### Sheets that contain sulfur: calculated layer spacing, energy above the bulk and mean nearest-neighbour distance

The values of layer spacing, energy above the bulk and mean nearest-neighbour distance below were calculated, not measured. They cover 8 sheets that contain sulfur and were obtained with HSE06+D3 in VASP 6.6.1.

```
crystal      form  layer spacing (Å)  energy above the bulk (J/m²)  mean nearest-neighbour distance (Å)
InSbS    2 layers             5.7774                           0.2                                2.618
SiS2     2 layers             6.0101                           0.3                                2.289
InS      4 layers             8.3310                           0.2                                2.517
V2Pd3S8  3 layers             6.8478                           0.3                                2.160
As2Te2S  2 layers             9.6722                           0.3                                2.734
SnS2     3 layers             6.1398                           0.2                                2.558
WMoS4    2 layers             6.3170                           0.4                                2.386
Sn4TeS7  2 layers             6.3386                           0.2                                2.590
```

In these data, the energy above the bulk does not follow the layer spacing in any clear way. Of all entries, As2Te2S has the largest layer spacing (9.6722 Å). InSbS has the smallest (5.7774 Å). The layer spacing hardly separates WMoS4 (6.3170 Å) from Sn4TeS7 (6.3386 Å). The energy above the bulk does, at 0.4 J/m² and 0.2 J/m².